For 8 crystals of four elements, minimum direct gaps were calculated with the unnamed plane-wave code at the HSE06 level, and the results are collected below. As input, the calculations used structures previously relaxed with PBEsol. Mean atomic masses were taken from the formulas, not from the calculations. Whether each of these crystals can actually be made is not shown by such calculations. Some of them exist only on paper.

```
crystal            minimum direct gap (eV)  mean atomic mass (u)
Cd5TeSeS3 (R3m)                      0.701                    86
GaInSbP (R3m)                        0.718                    84
La2I2NCl (P-4m2)                     2.239                    97
ZrTiPb2O6 (P4mm)                     3.421                    65
AlGa2BiO6 (Cm)                       3.679                    47
AlGa2InO6 (Cm)                       4.088                    38
TiSnPb2O6 (Fm-3m)                    4.228                    68
Zr2HfTiO8 (I-42m)                    5.345                    45
```

Ranked by minimum direct gap, Zr2HfTiO8 stands at the top with 5.345 eV and Cd5TeSeS3 at the bottom with 0.701 eV. Looking across the table, mean atomic mass tends to fall as minimum direct gap rises, although the trend is not strict. Against this trend, TiSnPb2O6 has a larger minimum direct gap than AlGa2BiO6 (4.228 eV and 3.679 eV), but its mean atomic mass of 68 u is higher than the 47 u of AlGa2BiO6. Of the crystals listed, 5 contain oxygen. Their mean minimum direct gap is 4.152 eV, while the remaining ones average 1.219 eV.